# Crystals of space group I4/mmm and their calculated shear modulus and formation energy

The following table summarises the shear modulus and formation energy of 21 crystals of space group I4/mmm, each calculated with PET-OMat-S as implemented in UPET.

```
crystal       shear modulus (GPa)  formation energy (eV/atom)
Be12Co                        106                       -0.07
ThFe2Si2                       92                       -0.71
TaBe12                        142                       -0.17
HfTi6N7                       152                       -1.77
Co2Cu                          75                        0.10
MnNi2Cu2                       61                        0.09
Ta4AlCo8Ag3                    74                       -0.02
ThCr2Si2                       61                       -0.44
Ni2Cu2Ir                       70                        0.14
Mg4Cd2P2I5Cl                   23                       -0.67
Ti3Ga                          54                       -0.32
MnNi2                          61                       -0.02
Co2Ag                          54                        0.27
YGa2Ni2C                       36                       -0.24
Nb2W2C3                       159                       -0.20
MnNi4                          94                       -0.01
YNi2P2C                        56                       -0.62
ScAl8Co4                       77                       -0.51
SrCu2S2                        27                       -0.91
CoIr2Si6                       37                       -0.47
Zn4Ni3Cu                       55                       -0.21
```

The formation energy ranges from -1.77 eV/atom for HfTi6N7 to 0.27 eV/atom for Co2Ag. Knowing the formation energy of a crystal in this set tells one little about its shear modulus.